Oxygen interstitials: density of states near the Fermi level and maximum shift of a host atom

Calculations with PBE in VASP gave density of states near the Fermi level and maximum shift of a host atom for 19 oxygen interstitials, as tabulated below.

```
crystal    crystal structure                                                                     defect  DOS within 0.4 eV of the Fermi level (states/eV per atom)  max. shift of a host atom (Å)
Ta2N                   P-31m                                           O interstitial, cell of 28 atoms                                                       0.42                          0.077
Fe                    I4/mmm                                           O interstitial, cell of 33 atoms                                                       1.28                          0.153
Ti2CN                   R-3m                                           O interstitial, cell of 29 atoms                                                       0.31                          0.217
NaPt2            cubic Laves                                           O interstitial, cell of 25 atoms                                                       0.47                          0.239
InAg3             Cu3Au type                                           O interstitial, cell of 33 atoms                                                       0.29                          0.247
WSi2                  I4/mmm                                           O interstitial, cell of 28 atoms                                                       0.20                          0.262
ZrN                NiAs type                                           O interstitial, cell of 37 atoms                                                       0.27                          0.279
NbW2                  I4/mmm                                           O interstitial, cell of 28 atoms                                                       0.48                          0.308
TaC                   I4/mmm  O interstitial, −1.6% biaxial strain in the (001) plane, cell of 33 atoms                                                       0.30                          0.343
BaSrAl7Ge               P4mm                                           O interstitial, cell of 31 atoms                                                       0.31                          0.349
SrPt2            cubic Laves                                           O interstitial, cell of 25 atoms                                                       0.55                          0.354
Ta                       bcc                                           O interstitial, cell of 33 atoms                                                       1.14                          0.370
GaInAsN                 P3m1                                           O interstitial, cell of 37 atoms                                                       0.11                          0.401
MoSnO4                  Cmmm                                           O interstitial, cell of 25 atoms                                                       0.29                          0.505
SiGeSn2                  R3m                                           O interstitial, cell of 29 atoms                                                       0.19                          0.519
Si2GeC                  P3m1                                           O interstitial, cell of 33 atoms                                                       0.14                          0.521
NbMoN2                  P3m1                                           O interstitial, cell of 33 atoms                                                       0.34                          0.650
IrO2                P4_2/mnm                                           O interstitial, cell of 25 atoms                                                       0.48                          0.698
InHg                    R-3m                                           O interstitial, cell of 33 atoms                                                       0.40                          0.833
```

Knowing maximum shift of a host atom gives no clear indication of density of states near the Fermi level for these crystals. Of all entries, the O interstitial in InHg shows the largest maximum shift of a host atom and the O interstitial in Ta2N the smallest: 0.833 Å against 0.077 Å.